**Results for gallium-doped crystals: substitution energy, maximum atomic spin moment and distance to the site's neighbours**

The 9 gallium-doped crystals in the table below were calculated with PBEsol in VASP, and for each we give the substitution energy, maximum atomic spin moment and distance to the site's neighbours.

| crystal | crystal structure | defect | substitution energy (eV) | max. spin moment of an atom (μB) | mean distance to neighbours (Å) |
|---|---|---|---|---|---|
| SiO2 | C2/c | Ga-doped, cell of 24 atoms | 5.639 | 0.20 | 1.812 |
| Si3SnO8 | C2 | Ga-doped, cell of 24 atoms | 5.787 | 0.13 | 1.815 |
| KAlGeO4 | P31c | Ga-doped, cell of 42 atoms | 2.319 | 0.15 | 1.831 |
| WSnO4 | P2_13 | Ga-doped, cell of 24 atoms | 1.146 | 0.43 | 1.936 |
| LaCrO3 | R-3c | Ga-doped, cell of 40 atoms | 0.536 | 2.58 | 1.966 |
| FeHO2 | Pmn2_1 | Ga-doped, cell of 32 atoms | −1.198 | 0.98 | 1.969 |
| Mg2GeSnO6 | R3 | Ga-doped, cell of 40 atoms | 1.961 | 0.09 | 2.017 |
| Ba3TiFe2O9 | P-3m1 | Ga-doped, cell of 30 atoms | −0.474 | 3.94 | 2.019 |
| Al2CoNi | P4/mmm | Ga-doped, cell of 32 atoms | 1.770 | 0.45 | 2.557 |

The maximum atomic spin moment and the substitution energy largely run against each other here: a larger maximum atomic spin moment usually comes with a lower substitution energy. One exception is given by Ga-doped SiO2 and Ga-doped Mg2GeSnO6: the maximum atomic spin moment is larger for Ga-doped SiO2 (0.20 μB) than for Ga-doped Mg2GeSnO6 (0.09 μB), while the substitution energy is higher for Ga-doped SiO2 (5.639 eV) than for Ga-doped Mg2GeSnO6 (1.961 eV). Of all the entries, Ga-doped Si3SnO8 reaches the highest substitution energy (5.787 eV), while Ga-doped FeHO2 has the lowest substitution energy (−1.198 eV). All defects are neutral, and their energies refer to atoms exchanged with the pure elements.